For each of 6 crystals of space group Imma that contain ruthenium, the table gives net spin moment per atom, lattice parameter c and lattice parameter b. These are PBEsol results obtained with VASP 6.6.1.

```
crystal   net moment per atom (μB)   c (Å)  b (Å)
CaRuO3                         0.3  5.4646   7.61
SrRuO3                         0.4  5.5910   7.78
RuPbO3                         0.2  5.6367   7.73
TiNbCoRu                       0.4  6.1081   6.11
CeFeRu                         0.5  7.4414   5.53
CeCoRu                         0.2  7.4946   5.34
```

Of the crystals listed, SrRuO3 has the largest lattice parameter b and CeCoRu the smallest. The table shows a tendency toward a smaller lattice parameter c in crystals with a larger lattice parameter b.

SrRuO3 and CaRuO3 depart from this. The lattice parameter b of SrRuO3 is larger (7.78 Å against 7.61 Å), but its lattice parameter c is larger (5.5910 Å against 5.4646 Å). Mean lattice parameter b: 7.71 Å for the 3 crystals that contain oxygen, 5.66 Å for the rest.